**Calculated electronic permittivity and mean nearest-neighbour distance of crystals that contain magnesium**

Calculated electronic permittivity and mean nearest-neighbour distance for 17 crystals that contain magnesium. Method: r2SCAN+D4. Code: unnamed code.

```
crystal,electronic relative permittivity,mean nearest-neighbour distance (Å)
Mg3SeS2 (Cmcm),5.2,2.60
Mg2TeSe (P4/mmm),6.6,2.85
MgF2 (P4_2/mnm),2.0,1.97
MgCdTe2 (Pmc2_1),6.0,2.80
MgZnIn4O8 (F-43m),3.9,2.06
Mg2InAgS4 (I-42m),4.8,2.46
Mg2GaAgS4 (I-42m),4.8,2.35
KMg2InS4 (I-42m),4.2,2.53
RbMgF3 (cubic perovskite),2.1,2.19
MgSiO3 (Cmcm),3.2,1.84
Mg3N2 (R-3c),5.4,2.08
MgZnCd2Te4 (Pm),6.7,2.72
MgGaInO4 (Imma),3.6,2.02
MgO (wurtzite),2.8,1.97
MgBe2N2 (P-3m1),4.4,1.85
MgZnCd2S4 (Pm),4.9,2.41
CaMg5N4 (C2),5.6,2.10
```

Electronic permittivity runs from 2.0 for MgF2 up to 6.7 for MgZnCd2Te4. Most crystals here follow one pattern. The larger the mean nearest-neighbour distance, the higher the electronic permittivity. A few break it. Not all pairs follow. For KMg2InS4, mean nearest-neighbour distance is 2.53 Å and electronic permittivity is 4.2. For Mg3N2, mean nearest-neighbour distance is 2.08 Å and electronic permittivity is 5.4. So the larger mean nearest-neighbour distance comes with the lower electronic permittivity here. Same for RbMgF3 and MgBe2N2. RbMgF3 has the larger mean nearest-neighbour distance, 2.19 Å against 1.85 Å. Its electronic permittivity of 2.1 is still lower than the 4.4 of MgBe2N2. Average electronic permittivity: 6.4 over the 3 crystals that contain tellurium, 4.1 over all others.